**Density, formation energy and volume per atom across crystals that contain copper**

For this table we took 10 crystals that contain copper and ran PET-OMAD-S calculations in UPET to get their density, formation energy and volume per atom. The mean atomic mass was simply worked out from each formula and was not part of the calculated results.

| crystal | mean atomic mass (u) | density (g/cm³) | formation energy (eV/atom) | volume per atom (Å³) |
|---|---|---|---|---|
| CuCl (wurtzite) | 49.50 | 4.451 | −0.405 | 18.46 |
| Sr2CuCBr (P4/mmm) | 66.14 | 4.937 | −0.520 | 22.25 |
| AlCu (WC type) | 45.26 | 5.687 | −0.132 | 13.22 |
| InTlCu2Se4 (I-4) | 95.27 | 6.433 | −0.303 | 24.59 |
| GaCuC (half-Heusler) | 48.43 | 7.329 | 0.720 | 10.97 |
| SrCu5 (P6/mmm) | 67.56 | 7.331 | −0.041 | 15.30 |
| MgCuPdSn (F-43m) | 78.25 | 8.111 | −0.405 | 16.02 |
| Cu2Ge (P4/nmm) | 66.57 | 8.282 | 0.008 | 13.35 |
| CuAg11Sn4 (Fmm2) | 107.81 | 10.075 | −0.029 | 17.77 |
| CuIr3 (Cu3Au type) | 160.05 | 19.590 | 0.198 | 13.57 |

GaCuC stood out with the highest formation energy of the set, 0.720 eV/atom, and Sr2CuCBr with the lowest formation energy, −0.520 eV/atom. Crystals whose formation energy was higher usually had a volume per atom that was smaller, with some exceptions. An exception we marked was CuAg11Sn4. Its formation energy of −0.029 eV/atom was higher than the −0.132 eV/atom of AlCu, but its volume per atom of 17.77 Å³ came out larger than the 13.22 Å³ of AlCu. These calculations could not show whether every one of these crystals can actually be made. Some exist only on paper.